Calculated density and mean nearest-neighbour distance for crystals of space group C2 that contain fluorine

The table lists density and mean nearest-neighbour distance for 6 crystals of space group C2 that contain fluorine. All values were calculated with PBEsol in the unnamed plane-wave code.

| crystal | density (g/cm³) | mean nearest-neighbour distance (Å) |
|---|---|---|
| Nb2Ag2N3F3 | 6.5 | 2.031 |
| Li2Nb2N3F3 | 4.3 | 1.894 |
| YScF6 | 2.8 | 2.058 |
| Fe2TeSO8F2 | 4.0 | 1.741 |
| LiNb2AgN3F3 | 5.2 | 1.939 |
| V6O7F5 | 4.5 | 1.912 |

The density ranges from 2.8 g/cm³ for YScF6 to 6.5 g/cm³ for Nb2Ag2N3F3. The density does not follow the mean nearest-neighbour distance in any clear way here. The mean density is 5.3 g/cm³ for the 3 crystals that contain niobium and 3.8 g/cm³ for all others.